The table below holds the effective electron mass and band gap for 10 crystals that contain nitrogen. All values are computed with LAK in VASP. All structures come from an earlier relaxation with r2SCAN+rVV10, and I used them as they were.

| crystal | structure | electron mass (mₑ) | band gap (eV) |
|---|---|---|---|
| GaB5N6 | P-62m | 1.00 | 4.1 |
| Al2B4P3N3 | Amm2 | 0.65 | 1.1 |
| AlB2N3 | Fmm2 | 0.65 | 3.6 |
| GaBN2 | P-6m2 | 0.63 | 1.6 |
| Al2B4As3N3 | Amm2 | 0.60 | 0.9 |
| GaBN2 | Amm2 | 0.56 | 3.3 |
| ScB2N3 | Fmm2 | 0.56 | 1.4 |
| GaB2N3 | Fmm2 | 0.56 | 3.5 |
| InB2N3 | Fmm2 | 0.42 | 2.7 |
| AlGa2N3 | Fmm2 | 0.23 | 1.9 |

In this table GaB5N6 reaches the largest effective electron mass, 1.00 mₑ, while AlGa2N3 has the smallest effective electron mass, 0.23 mₑ. The band gap and the effective electron mass do not follow each other in any clear way here. The effective electron mass falls at each step along AlB2N3 0.65 mₑ, GaB2N3 0.56 mₑ, InB2N3 0.42 mₑ, where one element moves down its group.